For 13 crystals of three elements, the band gaps were calculated with r2SCAN+rVV10 using VASP, and the results are given below. Structural relaxation had been done earlier with PBEsol, and those structures were used as input. Mean atomic masses were taken from the formulas and did not come from the calculations.

```
crystal            band gap (eV)  mean atomic mass (u)
NbAlO4 (P-4m2)               2.6                  30.6
HfTiO4 (P2_1/m)              3.3                  48.4
NaLaO2 (I4_1/amd)            3.7                  48.5
SiGe3C (R3m)                 0.0                  51.6
ZrCo2Si2 (I4/mmm)            0.0                  53.1
Ni2SiGe (Pmc2_1)             0.0                  54.5
LaCu2Si2 (I4/mmm)            0.0                  64.4
Ta3VS10 (Cm)                 0.0                  65.3
CsSbO2 (C2/c)                2.7                  71.7
LaNi2Ge2 (I4/mmm)            0.0                  80.3
In5As2P3 (Cm)                0.6                  81.7
Cd2PbS3 (I-4m2)              1.6                  88.0
Tl2CdTe4 (I-4)               0.2                 147.4
```

No clear relation between mean atomic mass and band gap was seen in this table. Averaged over the 4 crystals that contain oxygen, the band gap was 3.1 eV. For the remaining crystals the mean was 0.3 eV.